## Ionisation energy and band gap of sheets that contain selenium

This table holds calculated ionisation energy and band gap for 10 sheets that contain selenium. The method is SCAN, the program VASP 6.6.1. The structures were relaxed beforehand with r2SCAN.

<table>
<tr><th>crystal</th><th>ionisation energy (eV)</th><th>band gap (eV)</th></tr>
<tr><td>HfSn3Se2S6</td><td>6.586</td><td>0.8</td></tr>
<tr><td>Sn2SeS3</td><td>6.584</td><td>1.4</td></tr>
<tr><td>Hf3SnSe2S6</td><td>6.487</td><td>0.4</td></tr>
<tr><td>Hf2SeS3</td><td>6.364</td><td>1.3</td></tr>
<tr><td>Al3Se2S</td><td>6.129</td><td>2.3</td></tr>
<tr><td>HfSeS</td><td>6.129</td><td>1.0</td></tr>
<tr><td>Al6Se5S</td><td>6.084</td><td>2.3</td></tr>
<tr><td>Pt3Se4S2</td><td>5.998</td><td>1.7</td></tr>
<tr><td>Hf2TeSeS2</td><td>5.460</td><td>0.3</td></tr>
<tr><td>Pt3Te2Se2S2</td><td>5.274</td><td>0.9</td></tr>
</table>

Of all entries, HfSn3Se2S6 has the highest ionisation energy (6.586 eV) and Pt3Te2Se2S2 the lowest (5.274 eV). Sorting by band gap leaves the ionisation energy without any clear pattern. Averaged over the 3 crystals that contain tin, the ionisation energy is 6.552 eV, against 5.920 eV for the others.